### Crystals that contain nickel: basal-plane Drude plasma energy, product of resistivity and mean free path and density

Ran 6 crystals that contain nickel in VASP 6.6.1 with PBEsol. The table lists the resulting basal-plane Drude plasma energy, product of resistivity and mean free path and density.

| crystal | basal-plane Drude plasma energy (eV) | resistivity × mean free path (×10⁻¹⁶ Ω m²) | density (g/cm³) |
|---|---|---|---|
| Al3Fe2Ni (P-3m1) | 4.21 | 12.741 | 6.1 |
| YNi2Ge2 (I4/mmm) | 4.33 | 11.153 | 7.5 |
| Al2CoNi (R3m) | 4.92 | 8.999 | 5.7 |
| Al3Ni2Ru (P-3m1) | 5.06 | 10.539 | 6.8 |
| NiCu3 (I4/mmm) | 6.03 | 8.102 | 9.4 |
| AlNiAg (I4mm) | 7.00 | 8.790 | 7.9 |

Most crystals here follow one pattern. The higher the density, the higher the basal-plane Drude plasma energy. A few break it. Al3Fe2Ni is an exception with respect to Al2CoNi. Its density is higher (6.1 g/cm³ against 5.7 g/cm³), but its basal-plane Drude plasma energy is lower (4.21 eV against 4.92 eV). Density runs from 5.7 g/cm³ for Al2CoNi up to 9.4 g/cm³ for NiCu3.